# Table of mean nearest-neighbour distance, lattice parameter c and density for crystals of space group Cmcm that contain rhenium

The mean nearest-neighbour distance, lattice parameter c and density given here for 7 crystals of space group Cmcm that contain rhenium are calculated values, obtained with MACE-MPA-0 in MACE.

| crystal | mean nearest-neighbour distance (Å) | c (Å) | density (g/cm³) |
|---|---|---|---|
| Re3B | 2.2240 | 7.490 | 18.724 |
| YRe2GeC | 2.2186 | 7.514 | 11.185 |
| YRe2SiC | 2.2091 | 7.385 | 10.611 |
| YRe2SiB | 2.2701 | 7.307 | 10.226 |
| La3ReO8 | 2.0964 | 6.349 | 7.025 |
| Y3ReO8 | 2.0488 | 6.316 | 6.355 |
| Al6Re | 2.5754 | 9.052 | 5.138 |

Values of lattice parameter c extend from 6.316 Å, calculated for Y3ReO8, up to 9.052 Å, calculated for Al6Re. A larger mean nearest-neighbour distance is in general accompanied by a larger lattice parameter c. One departure is seen for YRe2SiB, whose mean nearest-neighbour distance of 2.2701 Å is larger than the 2.2186 Å of YRe2GeC, while its lattice parameter c of 7.307 Å is smaller than the 7.514 Å of YRe2GeC.